Computed effective electron mass and minimum direct gap of crystals that contain barium

r2SCAN+rVV10 calculations in VASP supplied the effective electron mass and minimum direct gap of the 9 crystals that contain barium in the following table. Before these calculations, all structures were relaxed with PBE. The mean atomic mass is fixed by the composition and is not an outcome of the calculations.

| crystal | electron mass (mₑ) | minimum direct gap (eV) | mean atomic mass (u) |
|---|---|---|---|
| Ba2SrTi3O9 (P-3m1) | 0.6 | 2.316 | 43 |
| Ba2HfSi2O8 (P4bm) | 0.5 | 4.863 | 49 |
| Ba3ZrTi2O9 (Pmm2) | 0.8 | 2.949 | 50 |
| BaSrZr2O6 (Pmm2) | 0.6 | 4.034 | 50 |
| Ba3ZrSn2O9 (P4/mmm) | 0.3 | 2.161 | 59 |
| Ba2ZrPbO6 (Fm-3m) | 0.4 | 2.473 | 67 |
| Ba3ZrHf2O9 (P4/mmm) | 0.5 | 4.036 | 67 |
| Ba2SrHf3O9 (P-3m1) | 0.5 | 4.354 | 69 |
| Ba2TaBiO6 (C2/m) | 0.5 | 2.902 | 76 |

No crystal in the table exceeds Ba2HfSi2O8 in minimum direct gap (4.863 eV), and none falls below Ba3ZrSn2O9 (2.161 eV). Ordering the crystals by effective electron mass does not bring the minimum direct gap into any recognisable order.